Using SevenNet at the SevenNet-l3i5 level, we calculated the formation energy, volume per atom and density of 12 crystals of space group P4/mmm. The results are tabulated below. The mean atomic mass column is taken from the formula rather than from the calculations. Whether each of these crystals can be made is not something this type of calculation can establish, and some exist only on paper.

```
crystal	formation energy (eV/atom)	volume per atom (Å³)	mean atomic mass (u)	density (g/cm³)
CsKSn2I6	-1.0142	49.18	117.1	3.954
DyBi2IO4	-1.9572	18.96	96.4	8.447
LaTa2TlO7	-2.7612	15.74	74.3	7.837
Lu2YAlO6	-2.3789	14.47	56.2	6.449
Ce3ZrO8	-3.3920	13.01	53.3	6.804
Mg2ScNbO6	-2.3678	12.90	28.2	3.637
Ni5Pd2Pt	0.0009	12.83	87.7	11.344
BaAl2SnO6	-2.1897	11.24	40.6	5.997
Fe5Co4Pt	-0.1220	11.15	71.0	10.573
Sr2SiGeO6	-2.4398	10.77	37.2	5.734
NbVN2	-0.8972	10.06	43.0	7.090
Ti3NbN4	-1.5512	9.98	36.6	6.083
```

Crystals with a higher mean atomic mass generally have a larger volume per atom as well, although the trend is not without exceptions. For NbVN2 and Mg2ScNbO6 the pattern is reversed: NbVN2 has the higher mean atomic mass (43.0 u vs 28.2 u) but the smaller volume per atom (10.06 Å³ vs 12.90 Å³).